Work function, surface energy and mean nearest-neighbour distance of films with (10-11) faces

Each row gives one of 10 films with (10-11) faces, with the work function, surface energy and mean nearest-neighbour distance calculated with PBE in VASP 6.6.1.

\begin{tabular}{lrrrrr}
\hline
crystal & crystal structure & film & work function (eV) & surface energy (J/m²) & mean nearest-neighbour distance (Å) \\
\hline
LaGa2(10-11) & P6/mmm & 5.7 Å & 2.60 & 0.8 & 2.793 \\
Te(10-11) & P3\_121 & 11.6 Å & 5.18 & 0.5 & 2.788 \\
MgAl4(10-11) & R-3m & 10.1 Å & 3.92 & 0.8 & 2.767 \\
AlAg(10-11) & R-3m & 10.2 Å & 4.00 & 0.8 & 2.710 \\
IrRu(10-11) & R-3m & 9.4 Å & 5.09 & 2.7 & 2.626 \\
Al4Co(10-11) & R-3m & 7.3 Å & 4.26 & 1.1 & 2.508 \\
Al3Cu2(10-11) & R-3m & 4.9 Å & 4.24 & 1.1 & 2.475 \\
Hf2P2S(10-11) & P-3m1 & 9.3 Å & 3.36 & 0.9 & 2.474 \\
AlCo(10-11) & R-3m & 9.3 Å & 4.31 & 1.1 & 2.429 \\
Ni3S2(10-11) & R32 & 8.1 Å & 4.63 & 0.7 & 2.223 \\
\hline
\end{tabular}

Across these crystals, the mean nearest-neighbour distance gives no clear guide to the work function. Of the crystals listed, Te(10-11) has the largest work function, at 5.18 eV, and LaGa2(10-11) the smallest, at 2.60 eV. With almost equal mean nearest-neighbour distance, 2.788 Å for Te(10-11) and 2.767 Å for MgAl4(10-11), the two differ clearly in work function: 5.18 eV against 3.92 eV.